VASP calculations at the r2SCAN+rVV10 level gave the effective electron mass and minimum direct gap of 8 crystals that contain chlorine shown in the table. Structural relaxation had been carried out beforehand with r2SCAN+D3(BJ).

```
crystal,structure,electron mass (mₑ),minimum direct gap (eV)
BiCl,C2/m,0.2,0.8
K2CdCl2F2,P4/mmm,0.5,4.7
HgCl2,Cmc2_1,0.5,3.3
SbSCl,Pnma,0.7,2.0
PtH12C12N2Cl4,P-1,0.9,1.1
PdH12C12N2Cl4,P-1,1.0,1.4
NiH12C12N2Cl4,P-1,1.0,0.8
SCl,Aea2,2.7,2.9
```

- Comparing the minimum direct gap with the effective electron mass for these crystals gives no clear relation.
- The minimum direct gap does not change monotonically along NiH12C12N2Cl4 0.8 eV, PdH12C12N2Cl4 1.4 eV, PtH12C12N2Cl4 1.1 eV, although only one element is replaced by the members of its group.
- The mean minimum direct gap is 1.1 eV for the 3 crystals that contain carbon and 2.7 eV for all other crystals in the table.